## Calculated longitudinal speed of sound, Poisson's ratio and volume per atom of crystals that contain hafnium

For 16 crystals that contain hafnium I computed the longitudinal speed of sound, Poisson's ratio and volume per atom with MACE-MPA-0 in MACE. The table gives the results. The mean atomic mass is not a calculated result but follows from the formula.

| crystal | structure | longitudinal speed of sound (km/s) | Poisson's ratio | mean atomic mass (u) | volume per atom (Å³) |
|---|---|---|---|---|---|
| HfSn3Se4S4 | R3m | 3.348 | 0.24 | 81.6 | 25.924 |
| HfTiSe4 | Pc | 3.388 | 0.27 | 90.4 | 21.813 |
| HfV3Se8 | P1 | 3.564 | 0.30 | 80.3 | 20.595 |
| Hf2GaPt | Pmmm | 3.778 | 0.35 | 155.4 | 18.204 |
| HfTiGe2 | Pmma | 4.370 | 0.39 | 92.9 | 17.558 |
| HfMnSi | P6_3/mmc | 4.865 | 0.27 | 87.2 | 15.415 |
| Hf2TaNiSi4 | Pm | 5.052 | 0.34 | 88.6 | 15.381 |
| HfTi2IrSi4 | Pm | 5.089 | 0.32 | 72.3 | 14.959 |
| SrHf2PbO6 | Pmm2 | 5.297 | 0.30 | 74.8 | 14.430 |
| Hf3CrN4 | C2/m | 5.343 | 0.30 | 80.4 | 11.015 |
| Ba3HfSnO7 | I4mm | 5.363 | 0.27 | 68.4 | 16.108 |
| La4Hf3O12 | R-3 | 5.466 | 0.29 | 67.5 | 13.781 |
| ZrHf3O8 | P2/m | 6.440 | 0.29 | 62.9 | 12.886 |
| HfWC2 | P4/mmm | 6.525 | 0.26 | 96.6 | 11.343 |
| Zr2HfSiO8 | C222 | 6.676 | 0.37 | 43.1 | 13.085 |
| Hf2SiGeO8 | Cmmm | 6.943 | 0.27 | 48.8 | 10.672 |

- The Poisson's ratio ranges from 0.24 for HfSn3Se4S4 to 0.39 for HfTiGe2.
- There is no clear pattern connecting the longitudinal speed of sound with the Poisson's ratio in these data.
- Split by whether they contain selenium, the crystals give mean Poisson's ratios of 0.27 (the 3 that do) and 0.31 (the rest).